The table below lists the electron affinity, surface energy, ionisation energy and band gap of 11 films that contain tellurium. All values were calculated with PBEsol in GPAW.

| crystal | crystal structure | film | electron affinity (eV) | surface energy (J/m²) | ionisation energy (eV) | band gap (eV) |
|---|---|---|---|---|---|---|
| Cd2TeSe(11-20) | R3m | 4.5 Å | 3.6 | 0.244 | 5.53 | 1.92 |
| HgZnTe2(11-20) | P3m1 | 6.7 Å | 3.8 | 0.205 | 5.34 | 1.58 |
| MgCd2Te3(010) | Imm2 | 13.7 Å | 4.0 | 0.277 | 5.55 | 1.59 |
| PbTe(110) | rock salt | 13.7 Å | 4.1 | 0.349 | 4.73 | 0.67 |
| Cd2TeS(11-20) | R3m | 8.7 Å | 4.1 | 0.251 | 5.54 | 1.43 |
| ZnHgTeSe(11-20) | P3m1 | 6.5 Å | 4.1 | 0.240 | 5.53 | 1.40 |
| Ge4Sn2Te3Se3(010) | Cm | 6.3 Å | 4.3 | 0.411 | 4.75 | 0.50 |
| GeTe2O6(010) | P2_1/c | 13.7 Å | 4.3 | 0.822 | 6.80 | 2.51 |
| AgAuTe(100) | Cmcm | 8.8 Å | 4.3 | 0.089 | 4.88 | 0.55 |
| Tl2FeGeTe4(100) | I-42m | 12.3 Å | 4.6 | 0.197 | 4.80 | 0.15 |
| Ag6TeO6(11-20) | R-3 | 10.3 Å | 4.9 | 0.670 | 5.13 | 0.26 |

The largest band gap in the table belongs to GeTe2O6(010), with 2.51 eV. The smallest band gap is that of Tl2FeGeTe4(100), with 0.15 eV. In general, the ionisation energy tends to be higher where the band gap is larger. A counterexample is provided by PbTe(110) and Ag6TeO6(11-20). With a band gap of 0.67 eV, PbTe(110) exceeds the 0.26 eV of Ag6TeO6(11-20) in this respect, yet its ionisation energy is lower: 4.73 eV, as opposed to 5.13 eV for Ag6TeO6(11-20). Taken as a group, the 3 crystals that contain cadmium reach a mean band gap of 1.65 eV. The mean for the rest of the table is 0.95 eV.